Calculated band gaps of crystals that contain sodium

GPAW was used with LDA to calculate the band gaps of the 17 crystals that contain sodium tabulated below. Structures were taken as relaxed with r2SCAN prior to the calculations reported here. Unlike the other columns, the mean atomic mass comes straight from the composition and involves no calculation of the crystal.

```
crystal      structure  band gap (eV)  mean atomic mass (u)
NaHgSb          P4/nmm           0.00                115.11
NaLaPb2O6        I-42m           0.17                 67.23
K5NaSe3          P-62m           0.98                 50.60
NaLaSn2O6       P4/mmm           1.59                 49.53
NaLaSn2O6        I-42m           1.96                 49.53
NaAuH2S2            Pm           1.02                 47.68
Na6ZnSe3S       P6_3mc           1.69                 42.94
NaTi2BiO6       P4/mmm           1.91                 42.37
NaLiY2S4            P1           1.34                 42.00
Na4SrSeC         P-6m2           0.00                 38.65
NaNbO3             R3c           2.85                 32.78
K3NaSe2O8        P-3m1           3.83                 30.44
Na2MoO4         spinel           4.37                 29.42
Na2CuF4         P2_1/c           0.67                 26.50
Na2MgC2O6          R-3           4.36                 17.30
NaN3              R-3m           3.87                 16.25
Na2H6SeSO10         P1           4.03                 16.15
```

In most cases, the entries with a larger band gap are those with a lower mean atomic mass. One counter-example is NaLaSn2O6 (I-42m), whose band gap of 1.96 eV is larger than the 0.67 eV of Na2CuF4. Even so, its mean atomic mass is higher, at 49.53 u compared with 26.50 u. The mean band gap is 2.79 eV for the 9 crystals that contain oxygen and 1.20 eV for those that do not. With LDA, calculated band gaps generally fall below the measured ones.